Crystals that contain osmium: maximum zone-centre phonon frequency without LO shift, formation energy and Young's modulus

The table below contains 9 crystals that contain osmium. For each of them it gives the maximum zone-centre phonon frequency without LO shift, formation energy and Young's modulus, which were calculated with SevenNet-l3i5 using SevenNet 0.13.0.

```
crystal	structure	max. phonon at Γ, no LO shift (cm⁻¹)	formation energy (eV/atom)	Young's modulus (GPa)
Rh3OsB8	Amm2	830	-0.266	296.18
Ru3OsB8	Amm2	781	-0.280	281.78
Ni3Os	I4/mmm	308	0.104	277.85
Fe3OsB8	Amm2	825	-0.230	261.47
Os4Si3Ge	R3	424	-0.261	158.20
NbCo3Cu3Os	P-4m2	237	0.210	119.00
FeOsSb3As	Pm	270	-0.079	116.83
K2LiOs2O6	R-3	536	-1.262	64.60
Na2OsSe4	P-62m	232	-0.394	24.59
```

Rh3OsB8 has the highest Young's modulus in this set, 296.18 GPa, while Na2OsSe4 has the lowest, 24.59 GPa. As a general tendency, the maximum zone-centre phonon frequency without LO shift is higher where the Young's modulus is higher. Ni3Os and K2LiOs2O6 go against this tendency. The Young's modulus of Ni3Os (277.85 GPa) is higher than that of K2LiOs2O6 (64.60 GPa), yet its maximum zone-centre phonon frequency without LO shift (308 cm⁻¹) is lower than the maximum zone-centre phonon frequency without LO shift of K2LiOs2O6 (536 cm⁻¹). Ru3OsB8 and Ni3Os have nearly the same Young's modulus (281.78 GPa and 277.85 GPa), but clearly different values of the maximum zone-centre phonon frequency without LO shift: 781 cm⁻¹ and 308 cm⁻¹. The 3 crystals that contain boron have a mean Young's modulus of 279.81 GPa, and the others one of 126.84 GPa.